This covers 16 antimony-doped crystals that contain selenium. For each one the table gives change in volume per atom and distance to the site's neighbours, calculated with PBEsol in VASP 6.6.1.

| crystal | crystal structure | defect | change in volume (%) | mean distance to neighbours (Å) |
|---|---|---|---|---|
| ZnSnSe2 | Pm | Sb-doped, cell of 32 atoms | -0.75 | 3.2534 |
| Ca4Te3Se | Pm-3m | Sb-doped, cell of 32 atoms | 1.11 | 3.2219 |
| Mg3Cd3Te5Se | P3m1 | Sb-doped, cell of 36 atoms | 1.59 | 3.0202 |
| Zn4BeTe4Se | R3m | Sb-doped, cell of 30 atoms | 2.11 | 2.9933 |
| ZnCdTeSe | R3m | Sb-doped, cell of 28 atoms | 3.29 | 2.9613 |
| PbSe | rock salt | Sb-doped, cell of 32 atoms | -0.85 | 2.9358 |
| MgCd5TeSe5 | Cm | Sb-doped, cell of 36 atoms | 1.70 | 2.8530 |
| MgZnSe2 | I-42d | Sb-doped, cell of 32 atoms | 2.29 | 2.8173 |
| Cd3TeSe2 | P3m1 | Sb-doped, cell of 24 atoms | -0.33 | 2.7495 |
| MgHgSe2 | P6_3mc | Sb-doped, cell of 32 atoms | 1.40 | 2.7375 |
| CdHgTeSe | R3m | Sb-doped, cell of 28 atoms | 0.91 | 2.7357 |
| Cd3Hg2Te3Se2 | R3m | Sb-doped, cell of 30 atoms | -0.36 | 2.7326 |
| Mg2Zn2Te3Se | Pm | Sb-doped, +2% biaxial strain in the (001) plane, cell of 32 atoms | 0.36 | 2.7170 |
| CdHgSeS | R3m | Sb-doped, −3% biaxial strain in the (0001) plane, cell of 28 atoms | 2.47 | 2.6700 |
| ZnHgSeS | P3m1 | Sb-doped, cell of 36 atoms | 1.02 | 2.5963 |
| BeSe | zinc blende | Sb-doped, cell of 54 atoms | 1.07 | 2.3743 |

In this set, distance to the site's neighbours and change in volume per atom look unrelated. Sb-doped ZnCdTeSe has the largest change in volume per atom, at 3.29 %. Sb-doped PbSe has the smallest, at -0.85 %.